**Calculated density and mean nearest-neighbour distance of crystals of space group P2/m that contain antimony**

The table lists the density and mean nearest-neighbour distance of 7 crystals of space group P2/m that contain antimony, calculated with PBEsol in Quantum ESPRESSO. The column of mean atomic mass is derived from the formula alone.

\begin{tabular}{lrrr}
\hline
crystal & mean atomic mass (u) & density (g/cm³) & mean nearest-neighbour distance (Å) \\
\hline
FeCoSb4 & 100.30 & 8.54 & 2.53 \\
CrCoSb4 & 99.66 & 8.11 & 2.55 \\
GaAlSb2 & 85.06 & 4.83 & 2.59 \\
AlSbP2I2 & 77.42 & 4.95 & 2.59 \\
AlSbP2Br2 & 61.75 & 4.40 & 2.46 \\
AlSbP2Cl2 & 46.93 & 3.56 & 2.38 \\
AlSbP2F2 & 41.45 & 3.68 & 2.05 \\
\hline
\end{tabular}

Down the group, the mean nearest-neighbour distance rises throughout: AlSbP2F2 2.05 Å, AlSbP2Cl2 2.38 Å, AlSbP2Br2 2.46 Å, AlSbP2I2 2.59 Å. The mean atomic mass tends to be higher where the mean nearest-neighbour distance is larger. AlSbP2I2 and FeCoSb4 go against this. AlSbP2I2 has the larger mean nearest-neighbour distance (2.59 Å against 2.53 Å), yet its mean atomic mass is lower: 77.42 u against 100.30 u.